## Results for crystals of space group P4/mmm: lattice parameter a, density and Fermi velocity

The table below lists the lattice parameter a, density and Fermi velocity of 8 crystals of space group P4/mmm, all calculated with optB88-vdW in VASP.

| crystal | a (Å) | density (g/cm³) | mean Fermi velocity (×10⁵ m/s) |
|---|---|---|---|
| RhRe | 2.70 | 16.7 | 5.095 |
| AgAu | 2.91 | 14.3 | 12.181 |
| MnPt | 2.93 | 13.8 | 5.297 |
| InMo3 | 3.34 | 9.7 | 3.220 |
| Fe2CoNi | 3.62 | 8.5 | 3.097 |
| MgZnTe2 | 4.15 | 5.6 | 3.850 |
| SrCrO2 | 3.94 | 5.2 | 2.078 |
| MgZnSe2 | 3.84 | 5.1 | 3.394 |

- AgAu came out with the highest Fermi velocity (12.181 ×10⁵ m/s), while SrCrO2 had the lowest Fermi velocity (2.078 ×10⁵ m/s).
- In most cases, a crystal with a higher density also showed a higher Fermi velocity.
- Against this tendency, the Fermi velocity of InMo3 (3.220 ×10⁵ m/s) was lower than that of MgZnTe2 (3.850 ×10⁵ m/s), even though InMo3 had the higher density (9.7 g/cm³ against 5.6 g/cm³).